### Crystals that contain germanium, with calculated estimated Vickers hardness and bulk modulus

Listed below are 8 crystals that contain germanium together with their estimated Vickers hardness and bulk modulus. The values come from PET-OMAD-S calculations performed in UPET.

```
crystal     structure  estimated Vickers hardness (GPa)  bulk modulus (GPa)
Si3GeSnC3          C2                                15              146.44
Si6Ge5Sn           Cm                                 6               71.88
Si3Ge            Fmm2                                 5               76.09
Si3Ge2Sn         Imm2                                 5               69.61
Si4GeSn2C5         Cm                                15              150.73
Ge7C           Pmn2_1                                 6               77.66
Si3Ge9Sn4        P3m1                                 5               58.03
Si6GeC7           R3m                                26              208.04
```

Crystals with a higher bulk modulus tend to have a higher estimated Vickers hardness as well, although the trend is not without exceptions. A case that does not fit is the comparison of Si3Ge (bulk modulus 76.09 GPa, estimated Vickers hardness 5 GPa) with Si6Ge5Sn (bulk modulus 71.88 GPa, estimated Vickers hardness 6 GPa), where the higher bulk modulus is accompanied by a lower estimated Vickers hardness. The highest bulk modulus in the table belongs to Si6GeC7 (208.04 GPa), and the lowest to Si3Ge9Sn4 (58.03 GPa).